Crystals of space group I-4 and their calculated mean nearest-neighbour distances

The table below lists the mean nearest-neighbour distances of 10 crystals of space group I-4, calculated with PBEsol in SIESTA 5.4.2. The mean atomic mass requires no calculation. It is obtained from the formula of each crystal.

| crystal | mean atomic mass (u) | mean nearest-neighbour distance (Å) |
|---|---|---|
| AlInHgTe4 | 122 | 2.694 |
| ZnCuAgSnS4 | 60 | 2.339 |
| GaInCu2S4 | 55 | 2.311 |
| Ca2TiGeP4 | 41 | 2.490 |
| AlTlHgTe4 | 135 | 2.708 |
| GaCu2BSe4 | 65 | 2.221 |
| AlGaHgTe4 | 115 | 2.665 |
| CaMgTe2Se8 | 79 | 2.741 |
| Ga2CuAgSe4 | 78 | 2.464 |
| NbPS4 | 42 | 2.195 |

- Among these crystals, the mean nearest-neighbour distance is largest for CaMgTe2Se8 (2.741 Å) and smallest for NbPS4 (2.195 Å).
- The mean nearest-neighbour distance and the mean atomic mass tend to increase together: crystals with a larger mean nearest-neighbour distance mostly show a higher mean atomic mass.
- The tendency does not hold for Ca2TiGeP4 and GaCu2BSe4. The mean nearest-neighbour distance is 2.490 Å for Ca2TiGeP4 and 2.221 Å for GaCu2BSe4, but the mean atomic mass of Ca2TiGeP4, 41 u, is lower than the 65 u of GaCu2BSe4.
- The mean nearest-neighbour distance increases monotonically along AlGaHgTe4 2.665 Å, AlInHgTe4 2.694 Å, AlTlHgTe4 2.708 Å, a series in which one element descends a group of the periodic table.